Screening of point defects in crystals that contain yttrium by density of states near the Fermi level and distance to the site's neighbours

Here are 12 point defects in crystals that contain yttrium with their density of states near the Fermi level and distance to the site's neighbours. Every value was computed with PBE, and the runs were done in the unnamed plane-wave code.

```
crystal     crystal structure                      defect  DOS within 0.4 eV of the Fermi level (states/eV per atom)  mean distance to neighbours (Å)
Y2BiO2                 I4/mmm                       10% S                                                       0.14                             2.51
YGa5Co                 P4/mmm  Pd-doped, cell of 28 atoms                                                       0.35                             2.58
Y2Ga8Cu                P4/mmm  Ge-doped, cell of 33 atoms                                                       0.38                             3.05
YPd3I2N2                   Cc  Br-doped, cell of 32 atoms                                                       0.40                             2.74
YScCo4B4               P4/mmm  La-doped, cell of 40 atoms                                                       0.45                             2.98
Y2AlSi2                  Immm                    6.25% Ga                                                       0.47                             2.57
YAl2              cubic Laves  Zr-doped, cell of 24 atoms                                                       0.49                             3.25
Y2ZnPt                 P4/mmm                      25% Ga                                                       0.60                             3.29
Y3Ti3Al2C2               P4mm  In-doped, cell of 30 atoms                                                       0.68                             3.20
YNi5                   P6/mmm  Ca-doped, cell of 36 atoms                                                       1.14                             3.05
YZr2Ti                   P3m1                    4.17% Lu                                                       1.31                             3.18
LaY                      P3m1                     7.14% K                                                       1.56                             3.80
```

- Sorting the table by distance to the site's neighbours shows that the density of states near the Fermi level mostly increases along with it, in the sense that a larger distance to the site's neighbours tends to go with a higher density of states near the Fermi level.
- An exception to this trend shows up with Ge-doped Y2Ga8Cu and Y2AlSi2 with 6.25% Ga. Although Ge-doped Y2Ga8Cu has the larger distance to the site's neighbours of the two (3.05 Å against 2.57 Å), its density of states near the Fermi level is lower, at 0.38 states/eV per atom against 0.47 states/eV per atom.
- We also see an exception in Zr-doped YAl2 compared with Ca-doped YNi5. At 3.25 Å, Zr-doped YAl2 has a larger distance to the site's neighbours than Ca-doped YNi5 (3.05 Å), but a lower density of states near the Fermi level (0.49 states/eV per atom against 1.14 states/eV per atom).
- Close in distance to the site's neighbours (3.20 Å and 3.18 Å), In-doped Y3Ti3Al2C2 and YZr2Ti with 4.17% Lu still end up well apart in density of states near the Fermi level (0.68 states/eV per atom and 1.31 states/eV per atom).
- Among these crystals, LaY with 7.14% K has the largest distance to the site's neighbours, at 3.80 Å, while Y2BiO2 with 10% S has the smallest distance to the site's neighbours, at 2.51 Å.